The values in the following table are surface energy, minimum direct gap and electron affinity for 15 films with (11-20) faces, all computed with WC in SIESTA.

```
crystal	crystal structure	film	surface energy (J/m²)	minimum direct gap (eV)	electron affinity (eV)
K4NaCl5(11-20)	R-3m	6.6 Å	0.33	4.51	0.82
CdZnS2(11-20)	R3m	8.0 Å	0.48	2.20	3.81
Si7C(11-20)	P3m1	3.6 Å	0.86	0.72	4.31
LuF3(11-20)	P-3m1	5.8 Å	0.58	6.46	1.30
ZnSnTeC(11-20)	R3m	3.8 Å	0.52	1.48	3.82
SrCuSb(11-20)	P6_3/mmc	4.5 Å	0.95	1.28	2.40
ZnCdTeSe(11-20)	R3m	6.6 Å	0.41	1.71	3.68
LaOF(11-20)	R-3m	8.0 Å	0.97	4.30	0.37
In2SbAs(11-20)	R3m	6.7 Å	0.50	0.58	4.39
Ge4SnTe4S(11-20)	R3m	4.2 Å	0.29	0.78	3.88
Bi(11-20)	R-3m	6.9 Å	0.52	0.33	4.19
BaAgAs(11-20)	P6_3/mmc	4.6 Å	0.86	0.99	2.18
CaHgI2F2(11-20)	R-3m	7.8 Å	0.18	2.33	3.85
MgZn2N2(11-20)	P-3m1	9.9 Å	2.10	0.40	3.77
In2PN(11-20)	P3m1	5.8 Å	0.67	0.74	4.51
```

On the whole, the electron affinity falls as the minimum direct gap rises: where the minimum direct gap is larger, the electron affinity is mostly smaller. Compare CaHgI2F2(11-20) and BaAgAs(11-20): minimum direct gap 2.33 eV and 0.99 eV, electron affinity 3.85 eV and 2.18 eV. Here the crystal with the larger minimum direct gap has the larger electron affinity, against the trend. A further exception is Ge4SnTe4S(11-20) compared with MgZn2N2(11-20). Although Ge4SnTe4S(11-20) has a larger minimum direct gap (0.78 eV versus 0.40 eV), its electron affinity of 3.88 eV is larger than the 3.77 eV found for MgZn2N2(11-20). Of all entries, LuF3(11-20) shows the largest minimum direct gap (6.46 eV) and Bi(11-20) the smallest (0.33 eV). For the 3 entries that contain fluorine, the mean minimum direct gap is 4.36 eV. The remaining entries give 1.31 eV.